The table lists the Fermi velocity and net spin moment per atom of 6 crystals of the WC type, calculated with r2SCAN in VASP 6.6.1. The structures entering these calculations are those obtained earlier by relaxation with PBE. Mean atomic masses are given by the formula of each crystal and are not calculated results.

```
crystal	mean atomic mass (u)	mean Fermi velocity (×10⁵ m/s)	net moment per atom (μB)
TiIn	81	3.64	0.558
TiN	31	2.96	0.374
CuRh	83	3.60	0.351
CoCu	61	5.34	0.869
CoAg	83	5.66	0.906
CoRh	81	4.47	1.378
```

Crystals with a higher Fermi velocity tend to have a larger net spin moment per atom as well, though not without exception. CuRh and TiN go against this tendency: CuRh has the higher Fermi velocity of the two (3.60 ×10⁵ m/s against 2.96 ×10⁵ m/s), yet its net spin moment per atom, 0.351 μB, is smaller than that of TiN, 0.374 μB. The 3 crystals that contain cobalt have a mean Fermi velocity of 5.16 ×10⁵ m/s, the others one of 3.40 ×10⁵ m/s. The highest Fermi velocity in the table belongs to CoAg, the lowest Fermi velocity to TiN.